Minimum direct gap, electron affinity and ionisation energy for a set of films that contain boron

The minimum direct gap, electron affinity and ionisation energy of 10 films that contain boron were obtained from PBE calculations run in VASP 6.6.1, and the results are tabulated here. The geometries used here came from an earlier relaxation with PBEsol.

| crystal | crystal structure | film | minimum direct gap (eV) | electron affinity (eV) | ionisation energy (eV) |
|---|---|---|---|---|---|
| BP(110) | zinc blende | 16.0 Å | 1.470 | 5.102 | 5.47 |
| AlB2Sb2As(11-20) | P3m1 | 7.6 Å | 0.668 | 4.434 | 4.84 |
| Al2BAs3(11-20) | P3m1 | 9.5 Å | 0.764 | 4.417 | 4.97 |
| AlBP2(11-20) | P3m1 | 7.0 Å | 1.186 | 4.071 | 5.23 |
| In2BAsP2(100) | I-4m2 | 3.8 Å | 0.271 | 4.021 | 4.29 |
| B2PN(11-20) | P3m1 | 7.2 Å | 1.173 | 3.904 | 4.88 |
| Al2B3AsN6(11-20) | – | 8 Å, As at the surface | 2.621 | 3.233 | 5.85 |
| BN(11-20) | wurtzite | 8.9 Å | 4.264 | 2.795 | 6.62 |
| Al2B3N5(100) | C2 | 12.5 Å | 3.620 | 2.066 | 5.60 |
| RbBSe3(010) | P2_1/c | 6.1 Å | 1.986 | 1.899 | 3.78 |

Where the minimum direct gap was larger, the ionisation energy was usually higher too. The tendency did not hold for RbBSe3(010) and Al2BAs3(11-20). RbBSe3(010) had a minimum direct gap of 1.986 eV and an ionisation energy of 3.78 eV, while Al2BAs3(11-20) had 0.764 eV and 4.97 eV, so the larger minimum direct gap came with the lower ionisation energy. Of the crystals in the table, 4 contain nitrogen. Their minimum direct gap averaged 2.920 eV, whereas the others averaged 1.058 eV. Of the crystals in the table, BN(11-20) had the largest minimum direct gap, at 4.264 eV, and In2BAsP2(100) the smallest, at 0.271 eV.